For 10 point defects in crystals that contain sulfur, the table gives the defect formation energy, maximum shift of a host atom and outward shift of the neighbours as calculated with MACE-MPA-0+D3(BJ) using MACE 0.3.16.

| crystal | crystal structure | defect | defect formation energy (eV) | max. shift of a host atom (Å) | mean outward shift of neighbours (Å) |
|---|---|---|---|---|---|
| W3MoS8 | Imm2 | W vacancy (site 2 of 2), cell of 23 atoms | 4.79 | 0.11 | -0.08 |
| Cd3TeSeS | P3m1 | Te-on-Se antisite (site 2 of 2), cell of 36 atoms | 0.48 | 0.15 | 0.14 |
| Mo4Se7S | Pm | S-on-Se antisite (site 4 of 7), cell of 24 atoms | -0.40 | 0.03 | -0.02 |
| Mo2Se3S | P3m1 | Se-on-Mo antisite (next to 3 S and 3 Se), cell of 24 atoms | 4.28 | 0.20 | 0.10 |
| Li2Sb2Se3S | Cm | Li-on-S antisite, cell of 32 atoms | 0.89 | 0.97 | 0.11 |
| WMoTe2S2 | P3m1 | W-on-Mo antisite, cell of 24 atoms | 0.33 | 0.11 | 0.00 |
| Ga8Se5S3 | P3m1 | Se-on-S antisite (site 1 of 3), cell of 48 atoms | 0.18 | 0.06 | 0.05 |
| WSeS | P-6m2 | Se vacancy, cell of 23 atoms | 2.63 | 0.15 | -0.10 |
| Mo2TeSe2S | P3m1 | Se-on-Te antisite, cell of 24 atoms | -0.84 | 0.02 | 0.00 |
| Ce2TeS2 | P-3m1 | Te vacancy, cell of 29 atoms | 3.62 | 0.32 | 0.26 |

The defect formation energy ranges from -0.84 eV for the Se-on-Te antisite in Mo2TeSe2S to 4.79 eV for the W vacancy in W3MoS8. As a rule, the defect formation energy is higher where the maximum shift of a host atom is larger, with some exceptions. The Li-on-S antisite in Li2Sb2Se3S runs against this: its maximum shift of a host atom is larger than that of the W vacancy in W3MoS8 (0.97 Å against 0.11 Å), yet its defect formation energy is lower (0.89 eV against 4.79 eV). Energies are for neutral defects and refer to the pure elements as the source and sink of atoms.